## Sheets that contain zirconium compared by mean nearest-neighbour distance and energy above the bulk

This table holds mean nearest-neighbour distance and energy above the bulk for 9 sheets that contain zirconium. The values come from PET-OMat-S+D3(BJ) calculations in UPET 0.3.1.

```json
[
  {"crystal": "ZrTiS6", "form": "single layer", "mean nearest-neighbour distance (Å)": 2.29, "energy above the bulk (J/m²)": 0.412},
  {"crystal": "ZrHf3S8", "form": "2 layers", "mean nearest-neighbour distance (Å)": 2.54, "energy above the bulk (J/m²)": 0.427},
  {"crystal": "ZrHf2S6", "form": "single layer", "mean nearest-neighbour distance (Å)": 2.54, "energy above the bulk (J/m²)": 0.409},
  {"crystal": "ZrSnS4", "form": "2 layers", "mean nearest-neighbour distance (Å)": 2.56, "energy above the bulk (J/m²)": 0.376},
  {"crystal": "Zr3TiSe8", "form": "2 layers", "mean nearest-neighbour distance (Å)": 2.56, "energy above the bulk (J/m²)": 0.402},
  {"crystal": "ZrHfSeS3", "form": "single layer", "mean nearest-neighbour distance (Å)": 2.56, "energy above the bulk (J/m²)": 0.408},
  {"crystal": "Zr3HfSe8", "form": "single layer", "mean nearest-neighbour distance (Å)": 2.59, "energy above the bulk (J/m²)": 0.361},
  {"crystal": "ZrSe2", "form": "5 layers", "mean nearest-neighbour distance (Å)": 2.69, "energy above the bulk (J/m²)": 0.476},
  {"crystal": "ZrPI", "form": "single layer", "mean nearest-neighbour distance (Å)": 2.70, "energy above the bulk (J/m²)": 0.447}
]
```

The energy above the bulk is highest for ZrSe2 (0.476 J/m²) and lowest for Zr3HfSe8 (0.361 J/m²). There is no evident relation between energy above the bulk and mean nearest-neighbour distance in these data.